### Computed electron affinity, ionisation energy and minimum direct gap for a set of sheets that contain selenium

This entry collects the electron affinity, ionisation energy and minimum direct gap of 12 sheets that contain selenium. The values are results of MS2 calculations performed with GPAW. Before these calculations, the structures were relaxed with a different method, PBE+D3(BJ).

```
crystal,form,electron affinity (eV),ionisation energy (eV),minimum direct gap (eV)
Al2SeS,3 layers,4.09,6.0,2.8
GaInSeS,3 layers,4.58,5.9,1.3
HfSe2,3 layers,5.16,5.7,1.6
InSe,2 layers,4.45,5.8,1.4
Ga3Te2Se,single layer,3.61,5.3,1.7
PtSe2,single layer,4.32,5.8,1.7
HfSeS,4 layers,5.34,6.0,0.8
ZrSe2,2 layers,5.26,5.8,1.3
ScBi2SbTe4Se2,2 layers,4.51,5.3,1.1
MoSe2,single layer,3.90,5.4,1.5
GeSnSe4,single layer,5.51,5.9,0.5
Bi2Te2Se,2 layers,4.63,5.2,0.6
```

Of the crystals in the table, Al2SeS has the largest minimum direct gap, at 2.8 eV, and GeSnSe4 the smallest, at 0.5 eV. In general, a larger minimum direct gap is accompanied by a smaller electron affinity, though the relation is not strict. The tendency does not hold for HfSe2 and ScBi2SbTe4Se2. With a minimum direct gap of 1.6 eV, HfSe2 lies above ScBi2SbTe4Se2 at 1.1 eV, yet the electron affinity of HfSe2 is larger, with 5.16 eV against 4.51 eV. A further exception is found in PtSe2 and MoSe2: PtSe2 has the larger minimum direct gap (1.7 eV against 1.5 eV), yet its electron affinity (4.32 eV) is larger than that of MoSe2 (3.90 eV).